**A table of computed density of states near the Fermi level and formation energy for crystals that contain lanthanum**

Computed values of the density of states near the Fermi level and formation energy are given for 7 crystals that contain lanthanum. We used SCAN within VASP 6.6.1.

| crystal | structure | DOS within 0.2 eV of the Fermi level (states/eV per atom) | formation energy (eV/atom) |
|---|---|---|---|
| LaFeO3 | cubic perovskite | 0.29 | -2.76 |
| LaTiAl2O6 | P-3m1 | 0.32 | -3.22 |
| Li3La | P4/mmm | 1.43 | 0.27 |
| LaMg3 | Fm-3m | 0.47 | -0.14 |
| La2MgAu2Sn | P3m1 | 0.74 | -0.90 |
| Li3La | Fm-3m | 1.08 | 0.19 |
| LaTiO3 | cubic perovskite | 0.40 | -3.56 |

Li3La (P4/mmm) has the highest formation energy in the table, at 0.27 eV/atom. LaTiO3 has the lowest, at -3.56 eV/atom. We observe a positive trend between the density of states near the Fermi level and the formation energy. Exceptions may occur. LaTiO3 and LaFeO3 run against this trend. LaTiO3 has the higher density of states near the Fermi level (0.40 states/eV per atom against 0.29 states/eV per atom). Yet its formation energy is lower (-3.56 eV/atom against -2.76 eV/atom).